## Density and volume per atom of crystals that contain mercury

The density and volume per atom given here for 11 crystals that contain mercury were obtained by calculation, using PBE as implemented in GPAW. The mean atomic mass needs no calculation. It is given by the formula of each crystal.

| crystal | mean atomic mass (u) | density (g/cm³) | volume per atom (Å³) |
|---|---|---|---|
| ZnCd3Hg2Te6 (P3m1) | 130.78 | 6.2 | 35.071 |
| HgSnPb4Te6 (P-3m1) | 159.47 | 7.9 | 33.669 |
| HgSnTeSe (Ima2) | 131.47 | 7.3 | 29.754 |
| ZrHgS3 (R-3c) | 77.60 | 5.6 | 23.010 |
| Zn5Hg3Se8 (Pm) | 97.53 | 6.2 | 26.038 |
| NaHgH3 (cubic perovskite) | 45.32 | 5.9 | 12.781 |
| ZnCdHgTe3 (Cc) | 126.86 | 6.2 | 33.777 |
| KScHg2F8 (Cm) | 53.10 | 4.0 | 22.009 |
| CoHgPb4 (I422) | 181.39 | 11.5 | 26.117 |
| ZnHg3S4 (P-43m) | 99.42 | 6.6 | 25.117 |
| CsHgF3 (cubic perovskite) | 78.10 | 6.4 | 20.371 |

ZnCd3Hg2Te6 has the largest volume per atom in this set, 35.071 Å³, while NaHgH3 has the smallest, 12.781 Å³. Looking at the mean atomic mass and the volume per atom side by side, the two tend to rise together.

CoHgPb4 and ZnCd3Hg2Te6 go against this tendency. The mean atomic mass of CoHgPb4 (181.39 u) is higher than that of ZnCd3Hg2Te6 (130.78 u), yet its volume per atom (26.117 Å³) is smaller than the volume per atom of ZnCd3Hg2Te6 (35.071 Å³). Averaged over the 4 crystals that contain tellurium, the volume per atom is 33.068 Å³. For the remaining crystals the mean is 22.206 Å³.